Product of resistivity and mean free path and Poisson's ratio of crystals of space group I4/mmm that contain silver

For 8 crystals of space group I4/mmm that contain silver, we calculated the product of resistivity and mean free path and Poisson's ratio with PBEsol as implemented in VASP.

```
crystal   resistivity × mean free path (×10⁻¹⁶ Ω m²)  Poisson's ratio
SrAg2Ge2                                      14.560           0.2844
AgRu3                                          5.754           0.2934
LuAg2                                         15.627           0.3246
ScAg2                                         15.926           0.3283
YAg2                                          15.808           0.3321
YAg2B2C                                       14.557           0.3392
Ag3Pt                                         11.318           0.3697
Al3Ag                                          6.740           0.3712
```

Of all crystals listed, ScAg2 has the largest product of resistivity and mean free path (15.926 ×10⁻¹⁶ Ω m²), while AgRu3 has the smallest product of resistivity and mean free path (5.754 ×10⁻¹⁶ Ω m²). The product of resistivity and mean free path does not follow the Poisson's ratio in any clear way here. Ag3Pt and Al3Ag match closely in Poisson's ratio (0.3697, 0.3712) but not in product of resistivity and mean free path (11.318 ×10⁻¹⁶ Ω m², 6.740 ×10⁻¹⁶ Ω m²).